Calculated values of the change in volume per atom and distance to the site's neighbours are reported for 12 zinc-doped crystals that contain tellurium. VASP was used throughout, with rev-vdW-DF2 as the method.

```json
[
  {"crystal": "Al2TeSe", "crystal structure": "P3m1", "defect": "Zn-doped, cell of 32 atoms", "change in volume (%)": -1.52, "mean distance to neighbours (Å)": 2.53},
  {"crystal": "AlGaIn2Te4", "crystal structure": "P3m1", "defect": "Zn-doped, cell of 32 atoms", "change in volume (%)": -1.09, "mean distance to neighbours (Å)": 2.64},
  {"crystal": "Ga2In2Te3S", "crystal structure": "P3m1", "defect": "Zn-doped, cell of 32 atoms", "change in volume (%)": -2.46, "mean distance to neighbours (Å)": 2.65},
  {"crystal": "AlAgSb2Te5", "crystal structure": "P3m1", "defect": "Zn-doped, cell of 36 atoms", "change in volume (%)": -0.07, "mean distance to neighbours (Å)": 2.92},
  {"crystal": "GeSb2Te2Se2", "crystal structure": "R3m", "defect": "Zn-doped, cell of 28 atoms", "change in volume (%)": -1.30, "mean distance to neighbours (Å)": 3.00},
  {"crystal": "GaGe2SbTe5", "crystal structure": "P3m1", "defect": "Zn-doped, cell of 36 atoms", "change in volume (%)": -1.14, "mean distance to neighbours (Å)": 3.02},
  {"crystal": "Ge2Sb2Te5", "crystal structure": "P-3m1", "defect": "Zn-doped, cell of 36 atoms", "change in volume (%)": -1.64, "mean distance to neighbours (Å)": 3.04},
  {"crystal": "BiSbTe2Se", "crystal structure": "R3m", "defect": "Zn-doped, cell of 35 atoms", "change in volume (%)": -0.91, "mean distance to neighbours (Å)": 3.09},
  {"crystal": "GeSb4Te7", "crystal structure": "P-3m1", "defect": "Zn-doped, cell of 36 atoms", "change in volume (%)": -0.97, "mean distance to neighbours (Å)": 3.14},
  {"crystal": "GeBi2Sb2Te7", "crystal structure": "P3m1", "defect": "Zn-doped, cell of 36 atoms", "change in volume (%)": -0.82, "mean distance to neighbours (Å)": 3.14},
  {"crystal": "YGe2SbTe5", "crystal structure": "P3m1", "defect": "Zn-doped, cell of 36 atoms", "change in volume (%)": -0.48, "mean distance to neighbours (Å)": 3.14},
  {"crystal": "SnBiSbTe4", "crystal structure": "R3m", "defect": "Zn-doped, cell of 28 atoms", "change in volume (%)": -1.76, "mean distance to neighbours (Å)": 3.24}
]
```

No consistent trend linking the distance to the site's neighbours to the change in volume per atom can be identified from the values listed. Averaged over the 9 crystals that contain antimony, the change in volume per atom is −1.01 %. For the rest of the table, the average is −1.69 %.